# Computed formation energy, band gap and volume per atom for crystals that contain iodine

Using VASP, the formation energy, band gap and volume per atom of 8 crystals that contain iodine were calculated with r2SCAN+rVV10. The results are tabulated below.

```
crystal,formation energy (eV/atom),band gap (eV),volume per atom (Å³)
SnPI (P3m1),-0.17,0.3,29.453
GeBi2As2I2 (R-3m),-0.25,0.3,30.019
TlI (zinc blende),-0.70,2.8,59.437
GeICl (Pnma),-0.74,2.7,30.159
CdHgI4 (P-4m2),-0.76,1.9,40.758
TlI (P6_3/mmc),-0.80,3.1,52.660
TlI (Cmcm),-0.92,2.4,38.512
YCI (C2/m),-1.23,0.0,24.565
```

In these data, the formation energy gives no clear indication of the band gap. The formation energy ranges from −1.23 eV/atom for YCI to −0.17 eV/atom for SnPI.